For 6 point defects in crystals that contain zirconium, the change in volume per atom, density of states near the Fermi level and distance to the site's neighbours were calculated with r2SCAN, using VASP 6.6.1, and are collected in the table.

```
crystal	crystal structure	defect	change in volume (%)	DOS within 0.4 eV of the Fermi level (states/eV per atom)	mean distance to neighbours (Å)
ZrWN2	P-6	11.1% Hf	-0.2	0.154	2.1046
ZrTiN2	P-6m2	11.1% Ta	-0.7	0.324	2.1939
Zr2HfTiN4	P4/mmm	25% W	-2.3	0.353	2.2308
Zr2HfN3	Immm	16.7% O	0.3	0.335	2.3573
Zr2SnC	P6_3/mmc	Cl-doped, cell of 32 atoms	1.6	0.353	2.5124
ZrMo2	cubic Laves	12.5% Hf	-0.3	0.556	3.1762
```

Crystals with a higher density of states near the Fermi level mostly have a larger distance to the site's neighbours as well. Not all crystals follow this pattern. For Zr2HfTiN4 with 25% W, the density of states near the Fermi level is 0.353 states/eV per atom and thus higher than the 0.335 states/eV per atom of Zr2HfN3 with 16.7% O, while the distance to the site's neighbours of Zr2HfTiN4 with 25% W (2.2308 Å) is smaller than that of Zr2HfN3 with 16.7% O (2.3573 Å). The density of states near the Fermi level is highest for ZrMo2 with 12.5% Hf and lowest for ZrWN2 with 11.1% Hf, with values of 0.556 states/eV per atom and 0.154 states/eV per atom respectively.